Listed here are 11 films that contain magnesium with their surface energy and mean nearest-neighbour distance, all calculated with SevenNet-l3i5+D3(BJ) using SevenNet.

```json
[
  {"crystal": "MgSiO3(11-20)", "crystal structure": "R3c", "film": "4.8 Å", "surface energy (J/m²)": 1.498, "mean nearest-neighbour distance (Å)": 1.785},
  {"crystal": "MgGeN2(11-20)", "crystal structure": "P3m1", "film": "9.6 Å", "surface energy (J/m²)": 1.413, "mean nearest-neighbour distance (Å)": 1.869},
  {"crystal": "MgTiO3(001)", "crystal structure": "C2/m", "film": "19.1 Å", "surface energy (J/m²)": 0.968, "mean nearest-neighbour distance (Å)": 1.906},
  {"crystal": "MgZnO2(11-20)", "crystal structure": "P3m1", "film": "4.9 Å", "surface energy (J/m²)": 1.444, "mean nearest-neighbour distance (Å)": 1.926},
  {"crystal": "MgZn3O4(010)", "crystal structure": "Cm", "film": "6.5 Å", "surface energy (J/m²)": 1.304, "mean nearest-neighbour distance (Å)": 1.926},
  {"crystal": "MgZn2O3(010)", "crystal structure": "Imm2", "film": "14.7 Å", "surface energy (J/m²)": 1.212, "mean nearest-neighbour distance (Å)": 1.953},
  {"crystal": "MgZnF4(100)", "crystal structure": "Cmmm", "film": "13.4 Å", "surface energy (J/m²)": 0.649, "mean nearest-neighbour distance (Å)": 1.989},
  {"crystal": "Mg2SeS(11-20)", "crystal structure": "R3m", "film": "6.2 Å", "surface energy (J/m²)": 0.762, "mean nearest-neighbour distance (Å)": 2.414},
  {"crystal": "MgZnSe2(11-20)", "crystal structure": "R3m", "film": "12.2 Å", "surface energy (J/m²)": 0.618, "mean nearest-neighbour distance (Å)": 2.458},
  {"crystal": "Mg4TeSe3(010)", "crystal structure": "Cm", "film": "6.4 Å", "surface energy (J/m²)": 0.633, "mean nearest-neighbour distance (Å)": 2.544},
  {"crystal": "MgTe(110)", "crystal structure": "zinc blende", "film": "16.1 Å", "surface energy (J/m²)": 0.449, "mean nearest-neighbour distance (Å)": 2.746}
]
```

The mean nearest-neighbour distance ranges from 1.785 Å for MgSiO3(11-20) to 2.746 Å for MgTe(110). The surface energies and mean nearest-neighbour distances broadly run in opposite directions: crystals with a higher surface energy mostly show a smaller mean nearest-neighbour distance. The tendency does not hold for MgZnO2(11-20) and MgTiO3(001). Here the crystal with the higher surface energy, MgZnO2(11-20) (1.444 J/m² against 0.968 J/m²), has the larger mean nearest-neighbour distance (1.926 Å against 1.906 Å).